**Worked example: band gap and isotopically pure lattice thermal conductivity at 300 K of crystals of space group C2/c**

For this exercise we calculated the band gap and isotopically pure lattice thermal conductivity at 300 K of 6 crystals of space group C2/c with PBEsol, using the unnamed code, and collected the results in the table.

```
crystal  band gap (eV)  lattice thermal conductivity at 300 K, single isotopes (W/(m K))
LaTaO4            4.01                                                                 5
LuTaO4            3.99                                                                 5
ScTaO4            3.73                                                                 4
SbO2              2.26                                                                 9
AsO2              2.09                                                                 8
Sc2InN3           1.30                                                                10
```

- Crystals with a larger band gap mostly have a lower isotopically pure lattice thermal conductivity at 300 K, although this is a tendency rather than a strict rule.
- A counterexample is found in LaTaO4 and ScTaO4: 4.01 eV against 3.73 eV in band gap, so LaTaO4 has the larger band gap, but 5 W/(m K) against 4 W/(m K) in isotopically pure lattice thermal conductivity at 300 K, so its isotopically pure lattice thermal conductivity at 300 K is higher.
- Split the table into the 3 crystals that contain tantalum and the rest. The mean band gap is 3.91 eV in the first group and 1.88 eV in the second.
- The band gap is largest for LaTaO4, at 4.01 eV, and smallest for Sc2InN3, at 1.30 eV.

As a rule, PBEsol gives band gaps that are smaller than those found in measurements.